# Computed minimum optical phonon frequency and mean nearest-neighbour distance: crystals of space group C2/m that contain germanium

For this exercise we took 7 crystals of space group C2/m that contain germanium and calculated their minimum optical phonon frequency and mean nearest-neighbour distance with LDA, using CP2K. The results are in the table.

\begin{tabular}{lrr}
\hline
crystal & min. optical phonon at Γ (cm⁻¹) & mean nearest-neighbour distance (Å) \\
\hline
Ge4Te3Se & -100 & 2.8560 \\
Ge7TeSe6 & -94 & 2.7570 \\
Ga3Ge & 10 & 2.6384 \\
GePb3 & 13 & 3.0641 \\
GeSeS & 84 & 2.4272 \\
Si3Ge & 94 & 2.3406 \\
Si2Ge & 104 & 2.3428 \\
\hline
\end{tabular}

As a rule, a higher minimum optical phonon frequency went along with a smaller mean nearest-neighbour distance in this table. The rule was a tendency, and it had exceptions. Not all crystals followed this. Compared with Ge7TeSe6, GePb3 had a higher minimum optical phonon frequency, 13 cm⁻¹ against -94 cm⁻¹, and still a larger mean nearest-neighbour distance, 3.0641 Å against 2.7570 Å. The highest minimum optical phonon frequency in the table belonged to Si2Ge, with 104 cm⁻¹, and the lowest to Ge4Te3Se, with -100 cm⁻¹. In the table above, a negative phonon frequency stood for an imaginary frequency. Such a value showed that the structure was not stable in this form.